The table below lists the mean nearest-neighbour distance, band gap and electron affinity of 12 films with (110) faces that contain selenium, all calculated with r2SCAN in VASP 6.6.1.

| crystal | crystal structure | film | mean nearest-neighbour distance (Å) | band gap (eV) | electron affinity (eV) |
|---|---|---|---|---|---|
| Cd2TeSe(110) | – | 9 Å, Te at the surface | 2.6570 | 1.641 | 3.894 |
| SnSe(110) | rock salt | 8.4 Å | 2.7657 | 0.958 | 3.716 |
| Sn4PbSe5(110) | I4/mmm | 9.0 Å | 2.9303 | 0.486 | 3.713 |
| Mg3Te2Se(110) | – | 12 Å, Se at the surface | 2.7254 | 1.098 | 3.597 |
| PbSe(110) | rock salt | 13.2 Å | 2.8826 | 1.214 | 3.567 |
| Pb2SeS(110) | P4/mmm | 9.0 Å | 2.9269 | 1.024 | 3.514 |
| LiGaSe2(110) | I-42d | 8.3 Å | 2.3889 | 2.864 | 3.449 |
| MgSe(110) | zinc blende | 16.8 Å | 2.5389 | 3.352 | 3.150 |
| SrSe(110) | rock salt | 6.6 Å | 3.0860 | 1.553 | 2.346 |
| CaSe(110) | rock salt | 12.5 Å | 2.8935 | 2.289 | 2.299 |
| Sr2SeS(110) | P4/mmm | 12.4 Å | 3.0288 | 2.839 | 1.927 |
| Li2Se(110) | antifluorite | 12.8 Å | 2.5425 | 3.713 | 1.785 |

The largest electron affinity in the table belongs to Cd2TeSe(110) (3.894 eV), the smallest to Li2Se(110) (1.785 eV). As a broad tendency, the crystals with the larger electron affinity are those with the smaller band gap, but the tendency admits exceptions. Cd2TeSe(110) is an exception: its electron affinity is larger than that of Pb2SeS(110) (3.894 eV against 3.514 eV), yet its band gap is larger, 1.641 eV against 1.024 eV. The same kind of exception appears when LiGaSe2(110) is set beside SrSe(110). Here LiGaSe2(110) has the larger electron affinity (3.449 eV, compared with 2.346 eV), and yet its band gap is larger (2.864 eV, compared with 1.553 eV). A similar electron affinity does not mean a similar band gap, as Pb2SeS(110) and LiGaSe2(110) show. Their electron affinity is 3.514 eV and 3.449 eV, their band gap 1.024 eV and 2.864 eV. Averaged over the 3 crystals that contain lead, the electron affinity comes to 3.598 eV, compared with 2.907 eV for the rest.